For 7 antimony-doped crystals, the maximum atomic spin moment, gap between filled and empty levels and substitution energy were calculated with r2SCAN in GPAW 26.7.0. The values are given below.

| crystal | crystal structure | defect | max. spin moment of an atom (μB) | gap between filled and empty levels (eV) | substitution energy (eV) |
|---|---|---|---|---|---|
| HgS | P3_221 | Sb-doped, cell of 24 atoms | 0.265 | 0.496 | 1.4 |
| SnS2 | – | Sb-doped, sheet, cell of 36 atoms | 0.212 | 0.000 | 2.5 |
| PbF2 | fluorite | Sb-doped, cell of 24 atoms | 0.319 | 1.455 | 2.8 |
| MgZnSe2 | P3m1 | Sb-doped, cell of 36 atoms | 0.205 | 0.000 | 2.9 |
| Zn2TeSe | R3m | Sb-doped, cell of 28 atoms | 0.205 | 0.000 | 3.5 |
| MnS | R-3m | Sb-doped, cell of 28 atoms | 4.254 | 0.150 | 3.7 |
| BaTiB2O6 | R-3 | Sb-doped, cell of 40 atoms | 0.257 | 0.227 | 7.0 |

The maximum atomic spin moment and the gap between filled and empty levels tend to increase together. Against the tendency, the gap between filled and empty levels of Sb-doped MnS is smaller than that of Sb-doped HgS (0.150 eV against 0.496 eV), although Sb-doped MnS has the larger maximum atomic spin moment (4.254 μB against 0.265 μB).